## Computed density, shear modulus and elastic constant C44 of crystals of space group P-3m1

We consider 9 crystals of space group P-3m1. Their density, shear modulus and elastic constant C44 were computed in UPET at the PET-MAD-S 1.6 level and are listed below.

| crystal | density (g/cm³) | shear modulus (GPa) | C44 (GPa) |
|---|---|---|---|
| HfMo3N4 | 10.362 | 170 | 233 |
| Rb4TaGaF12 | 4.461 | 13 | 11 |
| Rb4NbGaF12 | 3.960 | 11 | 8 |
| Ba2CaF6 | 4.472 | 25 | 30 |
| Pb3Se2S | 7.851 | 24 | 38 |
| SnP | 4.875 | 17 | 25 |
| Rb4VGaF12 | 3.873 | 12 | 9 |
| SrHfBr2 | 7.135 | 29 | 24 |
| Cs4PdPtC4 | 5.022 | 12 | 4 |

The shear modulus and the elastic constant C44 tend to rise together. Where the shear modulus is higher, the elastic constant C44 is mostly higher too. SrHfBr2 is an exception. Its shear modulus is higher than that of Pb3Se2S (29 GPa against 24 GPa). Yet its elastic constant C44, 24 GPa, is lower than that of Pb3Se2S, 38 GPa.

The shear modulus spans a range from 11 GPa for Rb4NbGaF12 to 170 GPa for HfMo3N4. In the series Rb4VGaF12 12 GPa, Rb4NbGaF12 11 GPa, Rb4TaGaF12 13 GPa, one element is replaced by the next one down its group. The shear modulus neither rises nor falls all the way.